The table lists 11 crystals that contain silver with their mean nearest-neighbour distance, Young's modulus and transverse speed of sound. All values were calculated with PBEsol in the unnamed code.

```
crystal,structure,mean nearest-neighbour distance (Å),Young's modulus (GPa),transverse speed of sound (km/s)
MgAg2SnSe4,I-42m,2.5798,35.3,1.6
InAgHg2Te4,I-42m,2.7710,38.5,1.4
Ag2GeTe3,Cmc2_1,2.6414,39.4,1.5
GaInAg2TeSe3,P1,2.5217,43.9,1.7
TiZnCuAgS4,I-4,2.2989,45.7,1.9
Ba2CuAgO3,Cm,2.0428,46.3,1.8
ZrAg,R-3m,2.9635,62.9,1.6
CuAgSn,half-Heusler,2.6306,65.2,1.7
InAg6Sn,P-6m2,2.9108,86.2,1.8
LiAg7,Fm-3m,2.8517,98.0,1.9
GaAgPtRu,F-43m,2.6709,131.8,1.9
```

The highest Young's modulus belongs to GaAgPtRu, with 131.8 GPa. The lowest Young's modulus belongs to MgAg2SnSe4, with 35.3 GPa. Compare the Young's modulus with the transverse speed of sound. In most cases the crystal whose Young's modulus is higher also has the higher transverse speed of sound. Compare CuAgSn and TiZnCuAgS4. CuAgSn has the higher Young's modulus, 65.2 GPa against 45.7 GPa. But its transverse speed of sound, 1.7 km/s, is lower than the 1.9 km/s of TiZnCuAgS4. 3 crystals in the table contain tellurium. Their mean Young's modulus is 40.6 GPa. The rest average 71.4 GPa.

Calculations like these do not tell us whether every crystal here can be made. Some exist only on paper.